Calculations with HSE12s in VASP 6.6.1 provide the volume per atom and density of the 10 crystals of two elements shown in the table below. Of the quantities listed, only the mean atomic mass is independent of the calculations, since it is fixed by the formula.

```
crystal               mean atomic mass (u)  volume per atom (Å³)  density (g/cm³)
ZnO (P6_3/mmc)                       40.69                11.348            5.954
HfBe2 (P6/mmm)                       65.50                12.967            8.389
Al2Co (antifluorite)                 37.63                14.351            4.354
CdO (P6_3/mmc)                       64.20                15.318            6.960
Al2Ru (antifluorite)                 51.68                16.103            5.329
GaP (rock salt)                      50.35                16.631            5.027
InAs (zinc blende)                   94.87                28.228            5.581
InSb (wurtzite)                     118.29                34.877            5.632
SrPb2 (CdI2 type)                   167.34                35.146            7.906
BaPb2 (CdI2 type)                   183.91                37.838            8.071
```

Crystals with a larger volume per atom tend, on the whole, to have a higher mean atomic mass as well. One departure concerns GaP and HfBe2. With a volume per atom of 16.631 Å³, GaP exceeds HfBe2 (12.967 Å³), while its mean atomic mass, at 50.35 u, is lower than that of HfBe2, at 65.50 u.